### Formation energies for a set of crystals of space group P3m1

For this exercise we took 11 crystals of space group P3m1 and calculated their formation energies with LDA, using Quantum ESPRESSO 7.5. The results are in the table. Unlike the other columns, the mean atomic mass needed no calculation. We worked it out from the formula.

```
crystal       mean atomic mass (u)  formation energy (eV/atom)
HfTiCN                        63.1                       -1.38
MgZn5S6                       45.3                       -0.99
Zn6Te2SeS3                    68.6                       -0.61
NbCr2Al2MoC2                  46.4                       -0.28
GaInP2                        61.6                       -0.27
ZnCdHgTe3                    126.9                       -0.26
GaInAs2                       83.6                       -0.23
GaInSb2                      107.0                       -0.08
NbSi2C3                       30.9                        0.03
In2CS                         68.4                        0.23
B6Sb5As                       62.4                        0.34
```

The formation energy was highest for B6Sb5As at 0.34 eV/atom and lowest for HfTiCN at -1.38 eV/atom. Sorting the crystals by mean atomic mass did not put the formation energy in any clear order. The mean atomic mass alone did not fix the formation energy. For example, Zn6Te2SeS3 (68.6 u) and In2CS (68.4 u) were very close in mean atomic mass, but their formation energy values, -0.61 eV/atom and 0.23 eV/atom, were clearly apart. For the series GaInP2 -0.27 eV/atom, GaInAs2 -0.23 eV/atom, GaInSb2 -0.08 eV/atom, we replaced one element by the next one down its group. The formation energy went up at every step.